This table covers 9 crystals of space group Cm. Their effective hole mass and band gap were obtained from calculations with rev-vdW-DF2 in CP2K. All structures had been relaxed with PBEsol prior to the calculations reported here.

| crystal | hole mass (mₑ) | band gap (eV) |
|---|---|---|
| KLi3Tl2I3Br3 | 0.87 | 2.544 |
| Al3Ga2InP6 | 0.27 | 1.551 |
| AlGa9In2N12 | 0.44 | 1.486 |
| Al3GaIn2P6 | 0.26 | 1.465 |
| Al2GaIn3N6 | 0.38 | 0.916 |
| Al3GaSbAs2P | 0.19 | 0.839 |
| AlGa3SbAs2P | 0.11 | 0.353 |
| Si5Ge6Sn | 0.13 | 0.328 |
| Ge4SnTe5 | 0.06 | 0.301 |

On the whole, the band gap increases with the effective hole mass, though the trend admits exceptions. Take AlGa9In2N12 and Al3Ga2InP6. The effective hole mass of AlGa9In2N12 is larger, 0.44 mₑ against 0.27 mₑ, but its band gap, 1.486 eV, is smaller than that of Al3Ga2InP6, 1.551 eV. Among the crystals listed, KLi3Tl2I3Br3 has the largest effective hole mass, at 0.87 mₑ, and Ge4SnTe5 the smallest effective hole mass, at 0.06 mₑ. Calculations of this kind do not establish whether all of these crystals can be synthesized, and some of them exist only as theoretical structures.